So far I have finished 20 films with (110) faces. The table shows their electron affinity, ionisation energy and minimum direct gap, all calculated with PBEsol in VASP 6.6.1.

```
crystal           crystal structure                     film  electron affinity (eV)  ionisation energy (eV)  minimum direct gap (eV)
Li3Al3H2F10(110)                  –    9 Å, H at the surface                     2.0                    7.53                      5.8
ZrO2(110)                  I4_1/amd                    5.6 Å                     2.8                    6.70                      3.9
HfO2(110)                  I4_1/amd                    8.4 Å                     2.5                    6.36                      3.9
Th5Si5S4O16(110)                  –   13 Å, S at the surface                     3.8                    5.94                      2.1
GaN(110)                zinc blende                   11.3 Å                     4.3                    5.82                      1.6
BC2N(110)                    P222_1                   12.8 Å                     5.3                    5.55                      0.3
NiS2(110)                      Pa-3                    3.9 Å                     5.3                    5.47                      0.2
MgSiN2(110)                       –  10 Å, Mg at the surface                     2.7                    5.36                      2.8
GaP(110)                zinc blende                   13.5 Å                     4.5                    5.29                      1.6
Zn2CdO3(110)                 I4/mmm                    6.7 Å                     4.7                    5.00                      0.9
GaCuTe2(110)                  I-42d                    6.4 Å                     4.7                    4.94                      0.5
Mg4ZnO5(110)                 I4/mmm                    4.2 Å                     2.5                    4.89                      2.9
Pb2SeS(110)                    P2/m                   11.0 Å                     4.2                    4.80                      0.7
PbTe(110)                 rock salt                   13.6 Å                     4.0                    4.74                      0.8
PbSe(110)                 rock salt                   17.5 Å                     4.1                    4.69                      0.6
Pb3Te2Se(110)                I4/mmm                   12.7 Å                     3.7                    4.59                      1.0
SiGe(110)               zinc blende          9.8 Å, H-capped                     3.5                    4.49                      1.0
Pb5Se4S(110)                 I4/mmm                   12.1 Å                     3.6                    4.44                      0.8
SrTe(110)                 rock salt                    7.0 Å                     2.8                    3.79                      1.0
BaSrO2(110)                  P4/mmm                   10.7 Å                     1.0                    3.07                      2.0
```

I see a general tendency for a larger minimum direct gap to go with a smaller electron affinity. I note an exception in GaN(110) compared with Pb5Se4S(110): its minimum direct gap is larger (1.6 eV versus 0.8 eV), while its electron affinity is larger (4.3 eV versus 3.6 eV). I also found ZrO2(110) and BaSrO2(110) to go against the trend. The minimum direct gap of ZrO2(110) is larger, at 3.9 eV compared with 2.0 eV for BaSrO2(110), but its electron affinity is larger, at 2.8 eV against 1.0 eV.